Here we have 12 point defects in crystals that contain silver, and for each one the change in volume per atom and density of states near the Fermi level were calculated with PBE, using VASP 6.6.1.

```
crystal     crystal structure                                                             defect  change in volume (%)  DOS within 0.4 eV of the Fermi level (states/eV per atom)
AgPt                  WC type                                                           8.33% Ni                  -1.1                                                        0.6
Ni2AgSn                  R-3m                  12.5% Cu, +1.6% biaxial strain in the (111) plane                  -0.6                                                        0.6
MgAg3                    Cmmm                                         Zn-doped, cell of 32 atoms                  -0.8                                                        0.3
Ni4CuAgSn2             P4/mmm                                                             25% Sb                   0.2                                                        0.6
AgPt3              Cu3Au type                                         Au-doped, cell of 32 atoms                   0.1                                                        0.9
CuAg2Sn                  Pmm2                                                           12.5% As                  -0.7                                                        0.3
Ag5Pb2O6                P-31m                                         Sn-doped, cell of 26 atoms                  -1.8                                                        0.1
Al3Ag                  P4/mmm  Ga-doped, −1% biaxial strain in the (001) plane, cell of 32 atoms                   0.1                                                        0.3
KAgMo2C2                P-6m2                                         Cu-doped, cell of 24 atoms                  -1.3                                                        0.7
Ag3Sb                    Pmm2                                                           8.33% Cd                   1.7                                                        0.3
AgSnSe2                  R-3m                                                             25% Ti                  -1.9                                                        0.3
Al2AgPd               Heusler                                                             25% Si                   0.5                                                        0.3
```

If you run down the column, Ag3Sb with 8.33% Cd has the largest change in volume per atom at 1.7 %, and AgSnSe2 with 25% Ti has the smallest at -1.9 %. If you try to line up the densities of states near the Fermi level against the changes in volume per atom, no clear pattern comes out for these crystals.